We ran PBEsol calculations in FLEUR for 8 crystals that contain lutetium. The table shows the resulting band gaps. Mean atomic masses come from the formulas, not from the calculations.

```
crystal      structure  band gap (eV)  mean atomic mass (u)
LuBi         rock salt          0.000                   192
LuNiSb    half-Heusler          0.215                   118
Lu3Si2F          P-4m2          0.000                   100
LuCo2      cubic Laves          0.000                    98
LuYFe4           F-43m          0.000                    81
Lu2O3             R-3c          3.945                    80
LuCuS2            P3m1          1.195                    76
LuYAl2O6           R32          5.301                    41
```

In most cases, the crystal with the higher mean atomic mass has the smaller band gap. Compare LuNiSb and LuYFe4. LuNiSb has a higher mean atomic mass (118 u, against 81 u for LuYFe4), but a larger band gap (0.215 eV, against 0.000 eV). Compare LuYFe4 and Lu2O3. Their mean atomic mass is almost the same, 81 u and 80 u, but the band gap differs: 0.000 eV against 3.945 eV.